**Survey of crystals of space group P-4m2 that contain phosphorus with respect to mean nearest-neighbour distance, elastic constant C12, elastic constant C13 and shear modulus**

The table below lists the mean nearest-neighbour distance, elastic constant C12, elastic constant C13 and shear modulus of 18 crystals of space group P-4m2 that contain phosphorus, calculated with MACE-MPA-0 in MACE 0.3.16.

| crystal | mean nearest-neighbour distance (Å) | C12 (GPa) | C13 (GPa) | shear modulus (GPa) |
|---|---|---|---|---|
| Al2PN | 2.05 | 79 | 111.4 | 53 |
| B2AsP | 2.00 | 68 | 129.6 | 89 |
| Li2MnCoP2 | 2.36 | 51 | 45.8 | 44 |
| Al3BP2N2 | 1.97 | 51 | 100.4 | 70 |
| In2PN | 2.31 | 49 | 64.6 | 26 |
| Mg2PbP2 | 2.73 | 45 | 43.0 | 13 |
| Al2AsP | 2.41 | 44 | 74.3 | 41 |
| ZnGeP2 | 2.37 | 41 | 56.6 | 32 |
| AlInP2 | 2.44 | 40 | 69.8 | 40 |
| Al2SbP | 2.48 | 39 | 56.2 | 34 |
| InB3P4 | 2.06 | 36 | 88.0 | 42 |
| Ga2AsP | 2.42 | 35 | 55.8 | 42 |
| AlIn5P6 | 2.54 | 34 | 60.1 | 31 |
| Al3CuP2Se2 | 2.39 | 33 | 61.1 | 32 |
| InBP2 | 2.18 | 32 | 75.7 | 23 |
| In2AsP | 2.62 | 32 | 50.9 | 24 |
| In4SbAsP2 | 2.65 | 31 | 45.6 | 21 |
| In3AgP2Se2 | 2.61 | 27 | 42.6 | 17 |

Crystals with a higher elastic constant C13 tend to have a smaller mean nearest-neighbour distance, although the relation is not strict. One departure from the trend concerns AlInP2 and Li2MnCoP2. With an elastic constant C13 of 69.8 GPa, AlInP2 lies above Li2MnCoP2 at 45.8 GPa, but its mean nearest-neighbour distance, 2.44 Å, is larger than that of Li2MnCoP2, 2.36 Å.